For 10 crystals of space group R-3, the maximum atomic spin moment and band gap on the k-point mesh were obtained from r2SCAN calculations in VASP and are collected in the following table. The structures used here were obtained from a preceding relaxation with PBE+U. Gaps under 0.1 eV are given as zero. The mean atomic mass is included for reference and is derived from the chemical formula rather than from the calculations.

| crystal | max. spin moment of an atom (μB) | gap on the k-point mesh (eV) | mean atomic mass (u) |
|---|---|---|---|
| NaLaNi6O8 | 0.1 | 0.00 | 40.13 |
| LuV4Ni3O12 | 1.5 | 0.00 | 37.34 |
| V3CoO7 | 2.6 | 0.71 | 29.43 |
| BaCo2Bi2O8 | 2.7 | 0.00 | 61.63 |
| Ca6Cr3RhO12 | 2.8 | 1.88 | 31.43 |
| MnZnO3 | 2.9 | 1.86 | 33.66 |
| TiFeO3 | 3.7 | 0.26 | 30.34 |
| Mn4Ni3PbO12 | 3.8 | 0.00 | 39.75 |
| Mn8TlO13 | 3.9 | 0.00 | 38.72 |
| SrV2Mn2O8 | 4.5 | 2.00 | 32.87 |

Averaged over the 3 crystals that contain nickel, the band gap on the k-point mesh is 0.00 eV. For the rest of the table, the average is 0.96 eV. A higher mean atomic mass is generally accompanied by a smaller band gap on the k-point mesh, although the trend is not strict. This tendency does not hold for SrV2Mn2O8 and V3CoO7. Although SrV2Mn2O8 has the higher mean atomic mass of the two (32.87 u against 29.43 u), its band gap on the k-point mesh, 2.00 eV, is larger than that of V3CoO7, 0.71 eV. These calculations do not reveal whether each of the crystals can be produced. Several of them have so far been described only on paper.